Calculated basal-plane product of resistivity and mean free path and density of crystals of space group P4/mmm

For 16 crystals of space group P4/mmm, Quantum ESPRESSO 7.5 calculations at the PBE level give the basal-plane product of resistivity and mean free path and density shown below.

```
crystal,basal-plane product of resistivity and mean free path (×10⁻¹⁶ Ω m²),density (g/cm³)
IrRu,3.9,17.253
CuPt,6.2,15.513
CoAu,8.0,14.547
CoRu,3.9,10.844
NiTc,4.6,10.321
HfTiCN,10.5,9.452
NiCu,5.8,8.979
MnGa,11.4,7.704
TiMo,5.6,7.331
TiNbCN,7.2,6.602
TiNbC2,9.8,6.364
TiVC2,10.3,5.352
MnAl,10.7,5.124
ZrAl,8.7,5.086
CaLa,12.7,3.775
SrCa,16.5,2.196
```

A larger basal-plane product of resistivity and mean free path tends to go with a lower density. MnGa and ZrAl break the pattern. The basal-plane product of resistivity and mean free path of MnGa is larger (11.4 ×10⁻¹⁶ Ω m² against 8.7 ×10⁻¹⁶ Ω m²), but its density is higher (7.704 g/cm³ against 5.086 g/cm³).